This table holds calculated maximum zone-centre phonon frequency without LO shift and formation energy for 15 crystals of space group Pmm2 that contain oxygen. The method was SevenNet-l3i5+D3(BJ), and the program was SevenNet.

| crystal | max. phonon at Γ, no LO shift (cm⁻¹) | formation energy (eV/atom) |
|---|---|---|
| ZrSnPb2O6 | 739.9 | -1.98 |
| Sr2HfTiO6 | 767.2 | -3.33 |
| TiSnPb2O6 | 703.5 | -1.92 |
| NaZr2AlO6 | 757.9 | -2.80 |
| Mg2TiSnO6 | 813.5 | -2.28 |
| MgSn3O4 | 553.9 | -1.58 |
| ZrTiPb2O6 | 700.6 | -2.42 |
| ZnSn3O4 | 489.6 | -1.26 |
| Mg2HfTiO6 | 816.9 | -2.83 |
| HfTiPb2O6 | 708.6 | -2.49 |
| Ba2SrTi3O9 | 735.6 | -3.20 |
| BaSrZr2O6 | 743.7 | -3.30 |
| MgSn5O6 | 556.4 | -1.51 |
| ZnSnO2 | 584.7 | -1.18 |
| SrHf2PbO6 | 747.2 | -3.04 |

Crystals with a higher formation energy mostly have a lower maximum zone-centre phonon frequency without LO shift. Mg2TiSnO6 and Ba2SrTi3O9 go against this tendency. The formation energy of Mg2TiSnO6 is -2.28 eV/atom and that of Ba2SrTi3O9 is -3.20 eV/atom, but the maximum zone-centre phonon frequency without LO shift of Mg2TiSnO6, 813.5 cm⁻¹, is higher than that of Ba2SrTi3O9, 735.6 cm⁻¹. At the ends of the formation energy range stand Sr2HfTiO6, with -3.33 eV/atom, and ZnSnO2, with -1.18 eV/atom.